The table lists the elastic constant C12, maximum zone-centre phonon frequency without LO shift and Debye temperature of 12 crystals of space group P3m1, as calculated at the PET-OMAD-S level with UPET 0.3.1.

\begin{tabular}{lrrr}
\hline
crystal & C12 (GPa) & max. phonon at Γ, no LO shift (cm⁻¹) & elastic Debye temperature (K) \\
\hline
TaWN & 207.77 & 561 & 336 \\
ZrTa3Nb4N8 & 190.20 & 659 & 587 \\
TaNb5CN5 & 176.30 & 672 & 565 \\
TaWMoP3 & 130.38 & 432 & 451 \\
InCuAu2Sb & 94.39 & 165 & 119 \\
Al2Ga4P3N3 & 72.44 & 684 & 483 \\
AlInSbN & 65.64 & 656 & 205 \\
Al6Sb2AsP3 & 45.14 & 433 & 359 \\
MgZnCdSe3 & 40.31 & 294 & 217 \\
Cd2TeS & 39.39 & 257 & 161 \\
Ga2InAs3 & 38.01 & 248 & 271 \\
Cd3Te2Se & 33.64 & 178 & 165 \\
\hline
\end{tabular}

The extremes of the Debye temperature are given by ZrTa3Nb4N8 with 587 K at the upper end and by InCuAu2Sb with 119 K at the lower end. A tendency is observed for the Debye temperature to be higher where the maximum zone-centre phonon frequency without LO shift is higher.

AlInSbN goes against this: its maximum zone-centre phonon frequency without LO shift is higher than that of TaWMoP3 (656 cm⁻¹ against 432 cm⁻¹), yet its Debye temperature is lower (205 K against 451 K). For Al2Ga4P3N3 relative to ZrTa3Nb4N8, too, the tendency is not observed. With 684 cm⁻¹ against 659 cm⁻¹, the maximum zone-centre phonon frequency without LO shift of Al2Ga4P3N3 is higher, whereas its Debye temperature of 483 K is lower than the value of 587 K found for ZrTa3Nb4N8. Averaged over the 4 crystals that contain tantalum, the Debye temperature is 485 K. For the remaining crystals, the average is 248 K.